Mean nearest-neighbour distance and band gap of crystals of space group Fm-3m that contain oxygen

This update covers 11 crystals of space group Fm-3m that contain oxygen, with the mean nearest-neighbour distance and band gap of each calculated with PBEsol in GPAW.

| crystal | mean nearest-neighbour distance (Å) | band gap (eV) |
|---|---|---|
| Ba2MgWO6 | 2.14 | 2.85 |
| Sr2ZrTiO6 | 2.14 | 2.44 |
| Sr2CuTeO6 | 2.11 | 0.00 |
| Mg2ZrTiO6 | 2.10 | 1.18 |
| Ba2TiMnO6 | 2.11 | 0.91 |
| Ca2ZrTiO6 | 2.12 | 2.47 |
| SrMgTi2O6 | 2.09 | 1.94 |
| RbW2O6 | 2.03 | 0.00 |
| SnAsO3 | 2.07 | 0.48 |
| V2GePbO6 | 2.06 | 0.00 |
| NaRePb2O6 | 2.10 | 1.43 |

The series Mg2ZrTiO6 2.10 Å, Ca2ZrTiO6 2.12 Å, Sr2ZrTiO6 2.14 Å changes one element down a group, and the mean nearest-neighbour distance goes up every time. On the whole, the band gap follows the mean nearest-neighbour distance upward, although some crystals may not fit the trend. The trend does not hold for Sr2CuTeO6 compared with SrMgTi2O6. With 2.11 Å against 2.09 Å, Sr2CuTeO6 has the larger mean nearest-neighbour distance, but its band gap of 0.00 eV is smaller than that of SrMgTi2O6, which is 1.94 eV. NaRePb2O6 and Ba2TiMnO6 break the tendency too, since Ba2TiMnO6 reaches the larger mean nearest-neighbour distance (2.11 Å against 2.10 Å) but ends up with the smaller band gap (0.91 eV against 1.43 eV).